The table lists the maximum zone-centre phonon frequency without LO shift, elastic constant C13, mean nearest-neighbour distance and elastic constant C12 of 10 crystals that contain potassium. The values were calculated with MACE-MPA-0+D3(BJ) in MACE.

```
crystal	structure	max. phonon at Γ, no LO shift (cm⁻¹)	C13 (GPa)	mean nearest-neighbour distance (Å)	C12 (GPa)
K2SrH2Br2	P4/mmm	1230	-2.28	2.791	6.6
K2CaH2Br2	P4/mmm	1115	0.72	2.661	16.0
K2CdH2Br2	P4/mmm	927	-0.63	2.592	25.4
K2ZnH2Br2	P4/mmm	931	6.58	2.460	30.6
KNbSe3	R3m	220	28.74	2.668	38.3
K2Hg2SbAs	P-6m2	165	12.35	3.008	40.0
K2Hg2SbP	P-6m2	179	13.52	2.959	44.7
KLaAu4O8	I-4	601	67.65	2.108	59.3
KLiS2	P6_3/mmc	437	14.73	2.564	122.4
KLiO2	P6_3/mmc	797	14.88	2.042	150.1
```

The elastic constant C13 and the elastic constant C12 tend to rise together. A higher elastic constant C13 usually goes with a higher elastic constant C12. KNbSe3 goes against this tendency when set beside K2Hg2SbP. Its elastic constant C13 is higher (28.74 GPa against 13.52 GPa). Its elastic constant C12 is lower (38.3 GPa against 44.7 GPa).

Whether all of these crystals can be made is not shown by such calculations. Some of them exist only on paper.